### Elastic constant C12, elastic constant C13 and elastic constant C44 for a set of crystals of space group R-3m

Shown below are 11 crystals of space group R-3m with their elastic constant C12, elastic constant C13 and elastic constant C44. All values were calculated with PET-OMat-S using UPET 0.3.1.

```
crystal	C12 (GPa)	C13 (GPa)	C44 (GPa)
NbMoN2	296.2	273.4	147.7
Nb5CN4	184.2	231.3	140.3
Ti3Co4Cu	135.6	112.5	37.0
Li2ScTaRh4	108.7	99.3	47.1
Sc3AlN4	114.8	87.9	129.9
Na2MgMn3O8	70.4	68.3	34.9
AlGaAg	53.3	47.1	7.8
LaNdBi2	26.6	39.4	38.0
HgPbTe2	36.2	31.4	2.7
Li2Mg4NiPt	41.6	30.5	27.4
EuPbTe2	19.8	29.0	31.2
```

As a rule, the crystals with the higher elastic constant C12 are also those whose elastic constant C13 is higher. One counterexample is Li2Mg4NiPt, whose elastic constant C12 of 41.6 GPa is higher than that of LaNdBi2 (26.6 GPa), although its elastic constant C13, 30.5 GPa, is lower than the 39.4 GPa of LaNdBi2.